We report the density and volume per atom of 11 elemental crystals. The values were obtained from PBE calculations in the unnamed code.

| crystal | density (g/cm³) | volume per atom (Å³) |
|---|---|---|
| Na (I-43m) | 1.01 | 37.9 |
| S (P1) | 1.63 | 32.7 |
| H (diamond) | 0.49 | 3.4 |
| Ge (P4_122) | 5.10 | 23.6 |
| Nb (hcp) | 8.26 | 18.7 |
| Mg (Pm-3m) | 1.46 | 27.6 |
| H (P2_1/m) | 0.54 | 3.1 |
| Be (P-3) | 1.89 | 7.9 |
| Mo (P4/mmm) | 8.63 | 18.5 |
| Hf (I4/mmm) | 13.14 | 22.6 |
| Sr (R-3c) | 2.62 | 55.6 |

The density does not follow the volume per atom in any clear way here. The relation used here is density = mean atomic mass / volume per atom. With u and Å³ as units, the result times 1.6605 is the density in g/cm³. Of all crystals listed, Hf has the highest density (13.14 g/cm³), while H (diamond) has the lowest density (0.49 g/cm³).